The data cover 15 crystals that contain boron. Their mean nearest-neighbour distance, effective electron mass and effective hole mass were computed in VASP at the PBE level.

```
crystal     structure  mean nearest-neighbour distance (Å)  electron mass (mₑ)  hole mass (mₑ)
Al5B2As5P2        R3m                                 2.29                 0.1           0.229
GaBAs2          P-4m2                                 2.24                 0.2           0.145
AlGaBP3          Imm2                                 2.21                 0.4           0.285
AlBAs2            R3m                                 2.20                 0.1           0.199
B3Sb2As          P3m1                                 2.18                 0.3           0.284
B5SbAs2P2       I-4m2                                 2.06                 0.3           0.263
B6Sb5N           P31m                                 1.97                 0.3           0.327
Sc2Ga3BN6          Cm                                 1.86                 0.3           0.666
Sc2BN3         P6_3mc                                 1.83                 0.4           2.895
MgZnB4C4         P2/m                                 1.73                 0.4           0.867
Al3GaB2N6        P31m                                 1.72                 0.4           0.689
Al2InB3N6        P3m1                                 1.67                 0.8           0.949
AlB4N5            R3m                                 1.58                 0.5           0.977
GePbB2O6          R-3                                 1.56                 0.6           1.937
AlBO3            R-3c                                 1.50                 0.9           1.281
```

In most cases, the crystal with the larger mean nearest-neighbour distance has the smaller effective hole mass. Some pairs break this pattern. Sc2BN3 and Al2InB3N6 go against this tendency. Sc2BN3 has the larger mean nearest-neighbour distance of the two (1.83 Å against 1.67 Å). Yet its effective hole mass is larger (2.895 mₑ against 0.949 mₑ). The largest mean nearest-neighbour distance in the table belongs to Al5B2As5P2, at 2.29 Å. The smallest belongs to AlBO3, at 1.50 Å. The mean nearest-neighbour distance is almost equal for Sc2Ga3BN6 (1.86 Å) and Sc2BN3 (1.83 Å). The effective hole mass is 0.666 mₑ for Sc2Ga3BN6 and 2.895 mₑ for Sc2BN3.